Surface energy, electron affinity, ionisation energy and band gap in films with (100) faces that contain bromine, calculated values

The table holds 6 films with (100) faces that contain bromine. It lists their surface energy, electron affinity, ionisation energy and band gap. VASP was used to compute these with PBEsol.

\begin{tabular}{lrrrrrr}
\hline
crystal & crystal structure & film & surface energy (J/m²) & electron affinity (eV) & ionisation energy (eV) & band gap (eV) \\
\hline
In2PBr(100) & Pmn2\_1 & 6.2 Å & 0.40 & 4.363 & 4.675 & 0.3 \\
Ag5Br2Cl3(100) & Immm & 3.9 Å & 0.16 & 3.994 & 6.271 & 2.3 \\
LiAlBr4(100) & Cmmm & 16.8 Å & 0.44 & 5.367 & 6.169 & 0.8 \\
LiSbBr2F2(100) & Pmn2\_1 & 7.8 Å & 0.09 & 3.593 & 6.695 & 3.1 \\
LiCuBr2(100) & Pmn2\_1 & 4.0 Å & 0.14 & 2.804 & 5.368 & 2.6 \\
K2HBrO(100) & P2\_1/m & 6.3 Å & 0.19 & 1.138 & 4.467 & 3.3 \\
\hline
\end{tabular}

Crystals with a larger band gap mostly have a smaller electron affinity. This is a tendency, not a strict rule. LiAlBr4(100) and In2PBr(100) go against this tendency. LiAlBr4(100) has the larger band gap, 0.8 eV against 0.3 eV. Yet its electron affinity is larger, 5.367 eV against 4.363 eV. Of all crystals here, K2HBrO(100) has the largest band gap. Its value is 3.3 eV. The smallest band gap is that of In2PBr(100), at 0.3 eV.